Band gaps for a set of crystals that contain oxygen

Using VASP 6.6.1 at the r2SCAN level, we obtained the band gaps of 12 crystals that contain oxygen, as listed below. All calculations were performed on structures relaxed beforehand with PBE. Unlike the other columns, the mean atomic mass is obtained from the formula rather than from the calculations.

| crystal | structure | mean atomic mass (u) | band gap (eV) |
|---|---|---|---|
| Na2TaNbO6 | Pmm2 | 41.58 | 2.370 |
| Zr2HfTiO8 | Cmm2 | 44.73 | 2.958 |
| GaInO3 | R32 | 46.51 | 1.998 |
| Na2SO4 | Fddd | 20.29 | 5.666 |
| ZnCu2O4 | I4_1/amd | 36.64 | 0.584 |
| Ca2Hf3PbO9 | P4/mmm | 64.45 | 3.231 |
| VO2 | rutile | 27.65 | 0.000 |
| Zn3Cd2SnO6 | P3m1 | 52.97 | 0.000 |
| LaNbSi2O8 | I-4m2 | 34.66 | 2.603 |
| MnO2 | Fd-3m | 28.98 | 1.548 |
| HfNbO4 | I-4m2 | 55.90 | 0.000 |
| MgZnCdO3 | Cm | 41.68 | 1.377 |

The 3 crystals that contain zinc have a mean band gap of 0.654 eV, compared with 2.264 eV for the rest. The band gap and the mean atomic mass do not appear to be related in any systematic way here.

Not all of these crystals are necessarily accessible, since calculations of this kind do not address whether they can be made, and some exist only on paper.